Crystals that contain titanium: calculated maximum zone-centre phonon frequency without LO shift and minimum optical phonon frequency

Calculated values of maximum zone-centre phonon frequency without LO shift and minimum optical phonon frequency are reported here for 13 crystals that contain titanium. They were obtained with MACE at the MACE-MPA-0 level.

| crystal | max. phonon at Γ, no LO shift (cm⁻¹) | min. optical phonon at Γ (cm⁻¹) |
|---|---|---|
| Ti3CoSi4 (Pm) | 412 | 108.96 |
| TiAlCuIr (F-43m) | 286 | 100.38 |
| TiAlBi2O6 (R-3) | 607 | 85.03 |
| TiCl2 (fluorite) | 241 | 82.28 |
| KTiPI (R3m) | 285 | 67.93 |
| K2TiSb2S6 (P-3) | 299 | 55.02 |
| TiTa4NbC2N4 (P3m1) | 496 | 35.38 |
| LaTi2CuO6 (P4/mmm) | 776 | -77.57 |
| TiSi2SnC2 (P3m1) | 753 | -82.04 |
| La3ScTi2O9 (P4/mmm) | 675 | -103.85 |
| La2TiCuS6 (Fm-3m) | 423 | -155.26 |
| LaTiAlGeO6 (F-43m) | 798 | -205.56 |
| BaTiAl2O6 (R32) | 769 | -340.57 |

Ti3CoSi4 shows the highest minimum optical phonon frequency of all entries, 108.96 cm⁻¹. At the other end of the range lies BaTiAl2O6, with -340.57 cm⁻¹. As a rule, though not in every case, the maximum zone-centre phonon frequency without LO shift is lower for crystals whose minimum optical phonon frequency is higher.

Ti3CoSi4 and TiCl2 provide a counterexample. The minimum optical phonon frequency of Ti3CoSi4 is higher (108.96 cm⁻¹ against 82.28 cm⁻¹), but the maximum zone-centre phonon frequency without LO shift of Ti3CoSi4 is higher (412 cm⁻¹ against 241 cm⁻¹). The 5 crystals that contain oxygen have a mean minimum optical phonon frequency of -128.50 cm⁻¹, compared with 26.58 cm⁻¹ for the remainder.

Any negative phonon frequency in the table should be read as an imaginary one, indicating that the structure is not stable as given.